# The minimum direct gaps of crystals that contain germanium

The following data cover 9 crystals that contain germanium. Their minimum direct gaps were calculated with PBE0, using VASP. The geometries were taken from an earlier relaxation with rVV10. The mean atomic mass requires no calculation, being determined by the formula.

| crystal | minimum direct gap (eV) | mean atomic mass (u) |
|---|---|---|
| GeSiC2 (P-6m2) | 3.114 | 31 |
| ScGe2SbS5 (P3m1) | 1.819 | 52 |
| GeSnC2 (P-6m2) | 2.739 | 54 |
| Sc2Ge2Se5 (P-3m1) | 1.919 | 70 |
| ScGe2SbSe5 (P3m1) | 1.606 | 79 |
| In3GeSbSe7 (P3m1) | 1.555 | 91 |
| GeSnBi4S8 (C2/m) | 1.731 | 92 |
| Sc2Ge2Te5 (P-3m1) | 1.789 | 97 |
| GeSnBi4Te8 (C2/m) | 1.318 | 146 |

Where the minimum direct gap is larger, the mean atomic mass is generally lower. One departure from the tendency involves Sc2Ge2Te5 and ScGe2SbSe5. Although Sc2Ge2Te5 has the larger minimum direct gap of the two, at 1.789 eV against 1.606 eV, its mean atomic mass of 97 u is higher than the 79 u of ScGe2SbSe5. At 3.114 eV, the minimum direct gap of GeSiC2 is the largest in the table. The minimum direct gap of GeSnBi4Te8, at 1.318 eV, is the smallest.